## Longitudinal speed of sound and volume per atom of crystals that contain nitrogen

Below you'll find 9 crystals that contain nitrogen with their longitudinal speed of sound and volume per atom. These are calculated values. The method was MACE-MPA-0, run in MACE 0.3.16.

| crystal | structure | longitudinal speed of sound (km/s) | volume per atom (Å³) |
|---|---|---|---|
| Ti3NbN4 | Pmmm | 8.6 | 9.9 |
| HfTi2CN2 | I4/mmm | 7.9 | 10.6 |
| TiNbVN3 | C2/m | 7.8 | 9.7 |
| NbSiCN | P4/mmm | 7.8 | 10.7 |
| Ti7CrCN3 | C2 | 7.7 | 12.6 |
| Ta3Nb4VC2N6 | Cm | 7.0 | 10.9 |
| ZrNb2WN4 | P3m1 | 6.9 | 11.1 |
| Zr2Hf4C3N3 | Cm | 6.8 | 12.2 |
| GeSn2N4 | P2_1/m | 5.8 | 15.5 |

Longitudinal speed of sound and volume per atom mostly move in opposite directions. Where the longitudinal speed of sound is higher, the volume per atom is usually smaller. Ti7CrCN3 is one case that doesn't fit. Its longitudinal speed of sound of 7.7 km/s is higher than the 6.9 km/s of ZrNb2WN4. Its volume per atom of 12.6 Å³ is larger than the 11.1 Å³ of ZrNb2WN4. Ti3NbN4 has the highest longitudinal speed of sound in the table, at 8.6 km/s. GeSn2N4 has the lowest, at 5.8 km/s. Not all of these crystals are known to be makeable. Calculations of this kind cannot settle that. Some exist only on paper.